Calculations with PET-OMat-S+D3(BJ) in UPET gave the Poisson's ratio and elastic constant C33 of 8 crystals that contain caesium, which the table reports.

```json
[
  {"crystal": "CsTlICl", "structure": "P4mm", "Poisson's ratio": 0.3663, "C33 (GPa)": 20.1},
  {"crystal": "CsPt2Te3", "structure": "R-3m", "Poisson's ratio": 0.2722, "C33 (GPa)": 22.0},
  {"crystal": "Cs5Sr2Bi3", "structure": "I4/mmm", "Poisson's ratio": 0.2651, "C33 (GPa)": 23.2},
  {"crystal": "Cs4ZrHfBr12", "structure": "R-3m", "Poisson's ratio": 0.3141, "C33 (GPa)": 24.1},
  {"crystal": "Cs5Sr2Sb3", "structure": "I4/mmm", "Poisson's ratio": 0.2724, "C33 (GPa)": 27.7},
  {"crystal": "Cs4CdAsP", "structure": "R3m", "Poisson's ratio": 0.2875, "C33 (GPa)": 28.3},
  {"crystal": "Cs5SrCaP3", "structure": "I-4m2", "Poisson's ratio": 0.2772, "C33 (GPa)": 36.3},
  {"crystal": "CsRbMgSe2", "structure": "P-4m2", "Poisson's ratio": 0.3314, "C33 (GPa)": 41.0}
]
```

- The Poisson's ratio ranges from 0.2651 for Cs5Sr2Bi3 to 0.3663 for CsTlICl.
- In this set, the elastic constant C33 does not follow the Poisson's ratio in any clear way.
- Splitting the table gives 3 crystals that contain strontium, with a mean Poisson's ratio of 0.2716. The other crystals average 0.3143.